## Calculated values of Fermi velocity and mean nearest-neighbour distance for crystals that contain carbon

Using VASP with MS-PBEl, the Fermi velocity and mean nearest-neighbour distance were calculated for 9 crystals that contain carbon, and the table below presents them side by side.

| crystal | structure | mean Fermi velocity (×10⁵ m/s) | mean nearest-neighbour distance (Å) |
|---|---|---|---|
| Ti2GaC | R-3m | 4.603 | 2.291 |
| Nb2GaC | R-3m | 4.913 | 2.344 |
| Hf2GaC | R-3m | 6.386 | 2.424 |
| TaC | rock salt | 9.860 | 2.229 |
| V2GaC | R-3m | 3.098 | 2.191 |
| ZrTiCN | R3m | 6.866 | 2.216 |
| Si3C | R3m | 6.106 | 2.030 |
| HfTiCN | R3m | 6.907 | 2.204 |
| TiMoCN | R3m | 5.497 | 2.124 |

Of all the crystals in the table, Hf2GaC has the largest mean nearest-neighbour distance, at 2.424 Å, whereas Si3C has the smallest mean nearest-neighbour distance, at 2.030 Å. No clear trend emerges when the Fermi velocity is set against the mean nearest-neighbour distance for the crystals listed here. TaC and ZrTiCN have nearly the same mean nearest-neighbour distance, 2.229 Å and 2.216 Å, yet their Fermi velocity differs clearly, at 9.860 ×10⁵ m/s and 6.866 ×10⁵ m/s respectively. It should be kept in mind that such calculations say nothing about whether every one of these crystals can be made. Some of them are known only on paper.